Here you'll find 13 films with (110) faces. For each, the density of states near the Fermi level and work function were calculated with WC in GPAW. The crystal structures were relaxed with PBEsol before these calculations.

```
crystal            crystal structure                     film  DOS within 0.2 eV of the Fermi level (states/eV per atom)  work function (eV)
Zn2AgAu(110)                 Heusler                    8.8 Å                                                      0.294               4.808
Al3Ga5In2Au5(110)                  –  11 Å, In at the surface                                                      0.329               4.369
Al2NiCu(110)                  P4/mmm                   10.2 Å                                                      0.352               4.734
Mg2Al3Ga5Au5(110)                  –  11 Å, Mg at the surface                                                      0.383               4.215
AlGaAu(110)             half-Heusler                    8.5 Å                                                      0.428               4.675
In4AuPt(110)                       –   9 Å, Pt at the surface                                                      0.450               4.345
ZrN(110)                   rock salt                    6.4 Å                                                      0.452               2.892
LiIn4Au(110)                       –   9 Å, Li at the surface                                                      0.494               3.688
LaPbSe2(110)                       –   8 Å, Pb at the surface                                                      0.542               3.680
WMoN(110)                     I4_1md                    4.5 Å                                                      0.974               4.254
Mo(110)                          bcc                    4.4 Å                                                      1.020               4.479
FeRu2Sn(110)                 Heusler                    8.7 Å                                                      1.038               4.665
WP(110)                       I4_1md                    3.4 Å                                                      1.052               4.565
```

Among these, WP(110) has the highest density of states near the Fermi level (1.052 states/eV per atom) and Zn2AgAu(110) has the lowest density of states near the Fermi level (0.294 states/eV per atom). The density of states near the Fermi level doesn't follow the work function in any obvious pattern across this table.